The following 13 crystals of space group P4/mmm are shown with maximum atomic spin moments. The calculations used LDA (VWN) and were run in FLEUR MaX-R8.1. The crystal structures used here were relaxed beforehand with PBEsol. The mean atomic mass is fixed by the formula. It is not an output of the calculations.

```
crystal    max. spin moment of an atom (μB)  mean atomic mass (u)
LaMnCu2                                3.47                  80.2
MnCoNi6                                3.03                  58.3
Eu4Te2SeS                              6.79                 121.8
Fe7CoNi6                               2.44                  57.3
LaMnAg2                                3.78                 102.4
FePd6Sb                                3.27                 102.0
MnCo                                   0.47                  56.9
FeNi9Pt2                               2.77                  81.2
Mn5Mo3                                 1.57                  70.3
Mn2FeCo                                2.11                  56.2
Fe2Pd5Pt                               3.24                 104.9
Mn3Fe13                                2.21                  55.7
FePd                                   2.83                  81.1
```

Eu4Te2SeS has the largest maximum atomic spin moment in the table, 6.79 μB. MnCo has the smallest maximum atomic spin moment, 0.47 μB. In general, the larger the maximum atomic spin moment, the higher the mean atomic mass. Compare LaMnCu2 and FeNi9Pt2. The maximum atomic spin moment is larger for LaMnCu2 (3.47 μB) than for FeNi9Pt2 (2.77 μB). The mean atomic mass is lower for LaMnCu2 (80.2 u) than for FeNi9Pt2 (81.2 u). Averaged over the 4 crystals that contain cobalt, the maximum atomic spin moment is 2.01 μB. For the others it is 3.33 μB.